This table gives calculated values of the density, mean nearest-neighbour distance and density of states near the Fermi level for 18 crystals of space group Pmm2. All calculations were carried out with PBE in VASP 6.6.1. PBE usually gives volumes slightly larger than measured, and so densities slightly too low.

```
crystal     density (g/cm³)  mean nearest-neighbour distance (Å)  DOS within 0.2 eV of the Fermi level (states/eV per atom)
CoAgAu2                14.2                                2.783                                                      0.976
Co3Ir                  12.9                                2.524                                                      1.118
Cd3Pt3SnSb             11.1                                2.724                                                      0.309
Ta3VP4                  9.7                                2.480                                                      0.193
Hf2Ti2CN3               9.6                                2.185                                                      0.370
In2CuAg5                9.5                                2.906                                                      0.339
HfTa2NbSi4              9.4                                2.662                                                      0.460
Co3Ag3Sn2               9.3                                2.655                                                      1.051
ZrWS2                   8.8                                2.535                                                      0.548
TaNbP2                  8.7                                2.542                                                      0.188
FeCo3                   8.7                                2.484                                                      1.123
LiZrNbAg                6.8                                2.692                                                      0.949
Zr3HfSi4                6.4                                2.725                                                      0.417
GaInBiP                 5.9                                2.589                                                      0.149
SiSn2C                  5.4                                2.187                                                      0.464
CsLaAl2Ge2              4.7                                2.817                                                      0.612
AlBSbAs                 4.6                                2.311                                                      0.064
LiNbSO                  4.0                                2.080                                                      0.313
```

At the top of the range for mean nearest-neighbour distance is In2CuAg5, with 2.906 Å. At the bottom is LiNbSO, with 2.080 Å. The mean nearest-neighbour distance and the density do not appear to be related in any clear way for these crystals. With a mean nearest-neighbour distance of 2.524 Å, Co3Ir is very close to ZrWS2 (2.535 Å), but the density differs markedly between the two (12.9 g/cm³ against 8.8 g/cm³).